## Crystals of space group P3m1: formation energy and minimum direct gap

The formation energy and minimum direct gap of 7 crystals of space group P3m1 are shown below. They were computed with SIESTA 5.4.2 at the PW91 level.

```
crystal   formation energy (eV/atom)  minimum direct gap (eV)
ScGaN2                       -1.2438                      2.2
ScGaP2                       -0.6853                      1.4
MgCd2Se3                     -0.8469                      1.1
InBN2                        -0.0133                      0.8
ScGaAs2                      -0.6149                      0.7
ScGaSb2                      -0.2866                      0.4
GaInN2                       -0.2637                      0.2
```

The formation energy ranges from -1.2438 eV/atom for ScGaN2 to -0.0133 eV/atom for InBN2. The formation energy and the minimum direct gap tend to move in opposite directions. A higher formation energy usually goes with a smaller minimum direct gap. InBN2 and ScGaSb2 are an exception. InBN2 has the higher formation energy (-0.0133 eV/atom against -0.2866 eV/atom). Yet its minimum direct gap is larger, at 0.8 eV against 0.4 eV.